Table of crystals of three elements with their densities of states near the Fermi level

Here are 12 crystals of three elements with their densities of states near the Fermi level. The values come from PW91 calculations run in Elk. The crystal structures were relaxed beforehand with a different method, PBE. Mean atomic mass is just worked out from the formula, so it isn't a computed result like the other columns.

```
crystal                DOS within 0.2 eV of the Fermi level (states/eV per atom)  mean atomic mass (u)
LiMgHg (half-Heusler)                                                       0.48                 77.28
Zr2MnAl (Heusler)                                                           0.50                 66.09
AlPtW6 (Pm-3)                                                               0.44                165.64
AlCuPt (half-Heusler)                                                       0.36                 95.20
ZrTaN2 (P-6m2)                                                              0.37                 75.05
MoSiGe (I4mm)                                                               0.14                 65.55
CaMnSi (P4/nmm)                                                             0.74                 41.03
Zr2Al3Ga3 (P-4m2)                                                           0.47                 59.07
LiMgSn (half-Heusler)                                                       0.44                 49.98
Zr2HfAl (Heusler)                                                           1.40                 96.98
Zr2Al3Tl3 (P-4m2)                                                           0.51                109.57
HfTiGe2 (Pmma)                                                              0.49                 92.90
```

There's no clear trend linking the mean atomic mass to the density of states near the Fermi level among these crystals. The highest density of states near the Fermi level here belongs to Zr2HfAl, at 1.40 states/eV per atom. The lowest density of states near the Fermi level belongs to MoSiGe, at 0.14 states/eV per atom.